## On the degree of spin polarisation near the Fermi level, formation energy, net spin moment per atom and density of states near the Fermi level of crystals that contain ruthenium

Calculations with PBEsol in VASP gave the degree of spin polarisation near the Fermi level, formation energy, net spin moment per atom and density of states near the Fermi level listed here for 8 crystals that contain ruthenium.

| crystal | degree of spin polarisation (%) | formation energy (eV/atom) | net moment per atom (μB) | DOS within 0.2 eV of the Fermi level (states/eV per atom) |
|---|---|---|---|---|
| HfRuPb2O6 (I4mm) | 80 | -1.850 | 0.200 | 0.30 |
| ZrRuSnPbO6 (Imm2) | 71 | -1.785 | 0.199 | 0.31 |
| Ba2RuSnO6 (Fm-3m) | 89 | -2.030 | 0.217 | 0.46 |
| TiRuBi2O6 (P4/mmm) | 14 | -1.506 | 0.047 | 0.47 |
| NiRuGe (P4/nmm) | 21 | -0.138 | 0.205 | 1.23 |
| GaNi2Ru (Heusler) | 42 | -0.009 | 0.255 | 1.42 |
| CoRu2 (Fmmm) | 13 | 0.483 | 0.837 | 1.59 |
| CeRuSi (P4/nmm) | 42 | -0.731 | 0.110 | 1.66 |

For formation energy, the extremes were CoRu2 at 0.483 eV/atom and Ba2RuSnO6 at -2.030 eV/atom. A higher degree of spin polarisation near the Fermi level tended to go with a lower formation energy. GaNi2Ru and TiRuBi2O6 went against this. GaNi2Ru had the higher degree of spin polarisation near the Fermi level, 42 % against 14 %, but its formation energy, -0.009 eV/atom, was higher than the -1.506 eV/atom of TiRuBi2O6. Taken as a group, the 4 crystals that contain oxygen averaged -1.793 eV/atom in formation energy, the remaining ones -0.099 eV/atom.